Calculated change in volume per atom and substitution energy for niobium-doped crystals

This brief covers 9 niobium-doped crystals. The change in volume per atom and substitution energy in the table come from my MACE-MPA-0 calculations in MACE.

| crystal | crystal structure | defect | change in volume (%) | substitution energy (eV) |
|---|---|---|---|---|
| CaSiSnO5 | C2/c | Nb-doped, cell of 32 atoms | 3.683 | 1.6 |
| FeNi3 | Cu3Au type | Nb-doped, cell of 32 atoms | 1.863 | -0.2 |
| VFe2N3 | P3m1 | Nb-doped, cell of 24 atoms | 1.357 | 0.3 |
| WMo2C3 | P-6m2 | Nb-doped, cell of 24 atoms | 1.083 | -0.2 |
| WSBr | F-43m | Nb-doped, cell of 24 atoms | 0.920 | -1.4 |
| Ti3AlC | Pm-3m | Nb-doped, cell of 40 atoms | 0.347 | 0.5 |
| Zr2HfTiSi4 | Pm | Nb-doped, cell of 32 atoms | 0.141 | 0.2 |
| TaAlRu2 | P4/mmm | Nb-doped, cell of 32 atoms | 0.085 | 0.4 |
| Hf4TiC5 | R-3m | Nb-doped, cell of 30 atoms | -0.719 | 0.8 |

I find no clear link between the substitution energy and the change in volume per atom for these crystals. The substitution energy is highest for Nb-doped CaSiSnO5 and lowest for Nb-doped WSBr, at 1.6 eV and -1.4 eV respectively.